**Computed electron affinity, surface energy and band gap for films with (110) faces**

The table lists electron affinity, surface energy and band gap for 8 films with (110) faces. We compute all values with PBEsol in VASP 6.6.1.

<table>
<tr><th>crystal</th><th>crystal structure</th><th>film</th><th>electron affinity (eV)</th><th>surface energy (J/m²)</th><th>band gap (eV)</th></tr>
<tr><td>Rb4HCl3(110)</td><td>P4/mmm</td><td>16.1 Å</td><td>0.9</td><td>0.1</td><td>2.979</td></tr>
<tr><td>Rb2Se3(110)</td><td>Cmc2_1</td><td>6.2 Å</td><td>2.6</td><td>0.2</td><td>1.340</td></tr>
<tr><td>LiInSe2(110)</td><td>I-42d</td><td>6.3 Å</td><td>3.9</td><td>0.4</td><td>1.819</td></tr>
<tr><td>GaAs(110)</td><td>zinc blende</td><td>14.1 Å</td><td>4.2</td><td>0.7</td><td>0.684</td></tr>
<tr><td>ZnSnAs2(110)</td><td>I-42d</td><td>4.1 Å</td><td>4.3</td><td>0.5</td><td>0.862</td></tr>
<tr><td>GaCuSe2(110)</td><td>I-42d</td><td>17.7 Å</td><td>4.3</td><td>0.4</td><td>0.701</td></tr>
<tr><td>Hg2SeS(110)</td><td>Pmc2_1</td><td>3.7 Å</td><td>4.4</td><td>0.2</td><td>0.897</td></tr>
<tr><td>RuS2(110)</td><td>Pa-3</td><td>3.9 Å</td><td>4.7</td><td>1.9</td><td>0.147</td></tr>
</table>

The table shows the surface energy mostly running against the band gap: larger band gap, lower surface energy. Compare LiInSe2(110) with Hg2SeS(110): the band gap of LiInSe2(110) is larger (1.819 eV against 0.897 eV), and still its surface energy is higher, at 0.4 J/m² against 0.2 J/m². Rb4HCl3(110) has the largest band gap in the table, at 2.979 eV, and RuS2(110) the smallest, at 0.147 eV.